## Distance to the site's neighbours and substitution energy of vanadium-doped crystals: calculated values

For 12 vanadium-doped crystals, the distance to the site's neighbours and substitution energy were calculated with the unnamed plane-wave code at the r2SCAN+rVV10 level. The results are given in the table.

<table>
<tr><th>crystal</th><th>crystal structure</th><th>defect</th><th>mean distance to neighbours (Å)</th><th>substitution energy (eV)</th></tr>
<tr><td>IrO2</td><td>P4_2/mnm</td><td>V-doped, cell of 24 atoms</td><td>1.936</td><td>-5.053</td></tr>
<tr><td>Cr23C6</td><td>Fm-3m</td><td>V-doped, cell of 29 atoms</td><td>2.553</td><td>-0.574</td></tr>
<tr><td>ReMo3S8</td><td>Pmm2</td><td>V-doped, cell of 24 atoms</td><td>2.350</td><td>-0.552</td></tr>
<tr><td>Ta3Au</td><td>Pm-3n</td><td>V-doped, cell of 32 atoms</td><td>2.993</td><td>-0.133</td></tr>
<tr><td>Ta2GaC</td><td>P6_3/mmc</td><td>V-doped, cell of 32 atoms</td><td>2.074</td><td>0.110</td></tr>
<tr><td>Nb2W</td><td>P-3m1</td><td>V-doped, +1% biaxial strain in the (0001) plane, cell of 27 atoms</td><td>2.807</td><td>0.368</td></tr>
<tr><td>Ti3AlC2</td><td>P6_3/mmc</td><td>V-doped, cell of 48 atoms</td><td>1.997</td><td>0.434</td></tr>
<tr><td>Cd2TeSe</td><td>P-4m2</td><td>V-doped, cell of 32 atoms</td><td>2.633</td><td>0.529</td></tr>
<tr><td>CoSi</td><td>P2_13</td><td>V-doped, cell of 32 atoms</td><td>2.555</td><td>1.234</td></tr>
<tr><td>Ta3N5</td><td>Cmcm</td><td>V-doped, cell of 48 atoms</td><td>2.053</td><td>1.619</td></tr>
<tr><td>ZrTa2C3</td><td>P-3m1</td><td>V-doped, cell of 24 atoms</td><td>2.238</td><td>1.860</td></tr>
<tr><td>InSe</td><td>P6_3/mmc</td><td>V-doped, cell of 32 atoms</td><td>2.757</td><td>3.771</td></tr>
</table>

The largest distance to the site's neighbours in the table is found for V-doped Ta3Au (2.993 Å), and the smallest for V-doped IrO2 (1.936 Å). The distance to the site's neighbours and the substitution energy appear to be unrelated within this set.